## Table of electron affinity, surface energy relative to the bulk and H2 and minimum direct gap, films with (110) faces

For 6 films with (110) faces I calculated electron affinity, surface energy relative to the bulk and H2 and minimum direct gap with PBEsol. The runs were done in VASP, and the results are in the table.

```
crystal    crystal structure             film  electron affinity (eV)  surface energy against bulk and H2 (J/m²)  minimum direct gap (eV)
C(110)               diamond  3.8 Å, H-capped                    1.07                                     -0.781                    2.781
Si(110)              diamond  3.8 Å, H-capped                    3.04                                      0.171                    2.042
Ge(110)              diamond  8.0 Å, H-capped                    3.54                                      0.339                    1.172
SiSn(110)        zinc blende  8.5 Å, H-capped                    3.41                                      0.314                    1.146
GeSn(110)        zinc blende  8.6 Å, H-capped                    3.79                                      0.422                    0.770
Sn(110)              diamond  9.2 Å, H-capped                    3.94                                      0.481                    0.560
```

Sorting the table by electron affinity gives exactly the same order as sorting by surface energy relative to the bulk and H2, with no exceptions.